### Table of work function, surface energy and mean nearest-neighbour distance for films with (100) faces that contain oxygen

The table below gives work function, surface energy and mean nearest-neighbour distance for 17 films with (100) faces that contain oxygen, all calculated with r2SCAN using the unnamed code.

| crystal | crystal structure | film | work function (eV) | surface energy (J/m²) | mean nearest-neighbour distance (Å) |
|---|---|---|---|---|---|
| Sr2Ca2BiSbO(100) | I4mm | 11.9 Å | 3.1 | 0.983 | 2.74 |
| Sr2CoCu2S2O2(100) | I4/mmm | 5.7 Å | 3.8 | 0.850 | 2.22 |
| MgZnO2(100) | Cmmm | 7.9 Å | 6.1 | 3.172 | 1.89 |
| SrCu2O3(100) | Cmmm | 9.8 Å | 4.2 | 1.026 | 1.99 |
| Sr2Cu3O5(100) | Cmmm | 7.8 Å | 4.3 | 1.044 | 2.00 |
| ZrHf3O8(100) | Cmmm | 3.4 Å | 5.9 | 2.260 | 2.04 |
| Sr2FeCuSO3(100) | P4/nmm | 3.8 Å | 3.4 | 0.840 | 2.12 |
| CaVO3(100) | Pnma | 8.0 Å | 4.1 | 1.018 | 1.93 |
| Sr2AlO4(100) | I4/mmm | 9.4 Å | 5.0 | 1.115 | 2.07 |
| ZrTi2O(100) | Cmmm | 4.7 Å | 3.8 | 1.908 | 2.14 |
| TiWO4(100) | P-42_1m | 9.6 Å | 4.9 | 1.140 | 1.89 |
| BaSrCa2Sb2O(100) | I4mm | 7.2 Å | 3.2 | 0.989 | 2.77 |
| TiNbO4(100) | I-4m2 | 3.9 Å | 3.8 | 0.702 | 1.87 |
| RuWO4(100) | Cmmm | 13.6 Å | 5.8 | 1.537 | 1.91 |
| NbWO4(100) | Cmmm | 3.5 Å | 6.0 | 1.487 | 1.94 |
| VO2(100) | Pnma | 18.5 Å | 6.0 | 0.499 | 1.83 |
| Ba2CuO3(100) | Immm | 5.6 Å | 2.9 | 1.423 | 2.12 |

Of all entries, MgZnO2(100) has the largest work function, at 6.1 eV, and Ba2CuO3(100) has the smallest, at 2.9 eV. Crystals with a larger mean nearest-neighbour distance mostly have a smaller work function, though not in every case. One case against the trend: for ZrHf3O8(100) the mean nearest-neighbour distance is 2.04 Å and the work function is 5.9 eV, for TiNbO4(100) the mean nearest-neighbour distance is 1.87 Å and the work function is 3.8 eV. The larger mean nearest-neighbour distance here comes with the larger work function. With almost equal mean nearest-neighbour distances, 1.89 Å for MgZnO2(100) and 1.87 Å for TiNbO4(100), the two still differ clearly in work function: 6.1 eV against 3.8 eV.